### Calculated maximum zone-centre phonon frequency without LO shift, lattice parameter a and formation energy for crystals of space group P4/nmm

The table below lists the maximum zone-centre phonon frequency without LO shift, lattice parameter a and formation energy of 11 crystals of space group P4/nmm, all calculated with rev-vdW-DF2 in VASP.

| crystal | max. phonon at Γ, no LO shift (cm⁻¹) | a (Å) | formation energy (eV/atom) |
|---|---|---|---|
| SnS | 196.4 | 4.89 | -0.46 |
| NaAuSe | 202.3 | 4.70 | -0.29 |
| GeSnS2 | 242.2 | 4.76 | -0.31 |
| CsLiSe | 345.1 | 4.66 | -1.26 |
| MgAlSi | 349.4 | 3.98 | -0.03 |
| BaSnO2 | 397.7 | 4.37 | -1.89 |
| SnO | 443.9 | 3.85 | -1.45 |
| GePbO2 | 495.6 | 3.80 | -1.18 |
| GeSnO2 | 523.4 | 3.73 | -1.33 |
| NiO | 607.4 | 3.72 | -0.64 |
| MgPbO2 | 637.1 | 4.00 | -1.87 |

The maximum zone-centre phonon frequency without LO shift is highest for MgPbO2 (637.1 cm⁻¹) and lowest for SnS (196.4 cm⁻¹). On the whole, the lattice parameter a goes down as the maximum zone-centre phonon frequency without LO shift goes up: where the maximum zone-centre phonon frequency without LO shift is higher, the lattice parameter a is mostly smaller. An example that does not fit is MgPbO2, whose maximum zone-centre phonon frequency without LO shift of 637.1 cm⁻¹ is higher than the 495.6 cm⁻¹ of GePbO2, while its lattice parameter a, at 4.00 Å, is larger than the 3.80 Å of GePbO2. Among the 6 crystals that contain oxygen, the maximum zone-centre phonon frequency without LO shift averages 517.5 cm⁻¹, while the other crystals average 267.1 cm⁻¹.